Here are 8 crystals that contain palladium. We calculated their density of states near the Fermi level, maximum atomic spin moment and degree of spin polarisation near the Fermi level with LAK, using VASP. The geometries here were relaxed with PBE first. These calculations used them as they were. The mean atomic mass isn't a calculated result. It follows straight from the formula.

<table>
<tr><th>crystal</th><th>structure</th><th>DOS within 0.2 eV of the Fermi level (states/eV per atom)</th><th>max. spin moment of an atom (μB)</th><th>mean atomic mass (u)</th><th>degree of spin polarisation (%)</th></tr>
<tr><td>Ni7Pd</td><td>Fm-3m</td><td>0.919</td><td>0.9</td><td>64.7</td><td>72.9</td></tr>
<tr><td>Ni2Pd</td><td>Immm</td><td>1.165</td><td>1.0</td><td>74.6</td><td>79.3</td></tr>
<tr><td>MnPdAs</td><td>P-62m</td><td>0.284</td><td>4.1</td><td>78.8</td><td>59.2</td></tr>
<tr><td>NiPd</td><td>P3m1</td><td>0.875</td><td>1.2</td><td>82.6</td><td>71.1</td></tr>
<tr><td>Co2Cu4PdPt</td><td>P4mm</td><td>0.668</td><td>2.2</td><td>84.2</td><td>57.5</td></tr>
<tr><td>VPd3</td><td>I4/mmm</td><td>0.778</td><td>1.7</td><td>92.6</td><td>42.9</td></tr>
<tr><td>MnPd3</td><td>I4/mmm</td><td>0.602</td><td>4.2</td><td>93.5</td><td>52.5</td></tr>
<tr><td>Fe2Ag3Pd3</td><td>P4mm</td><td>0.775</td><td>3.5</td><td>94.3</td><td>67.6</td></tr>
</table>

The maximum atomic spin moment runs from 0.9 μB for Ni7Pd up to 4.2 μB for MnPd3. Now compare the maximum atomic spin moment with the density of states near the Fermi level. A larger maximum atomic spin moment mostly comes with a lower density of states near the Fermi level. But look at Ni2Pd and Ni7Pd. Ni2Pd has the larger maximum atomic spin moment, 1.0 μB against 0.9 μB. Yet its density of states near the Fermi level is higher: 1.165 states/eV per atom against 0.919 states/eV per atom. Average the maximum atomic spin moment over the 3 crystals that contain nickel. You get 1.0 μB. Over the rest, 3.1 μB.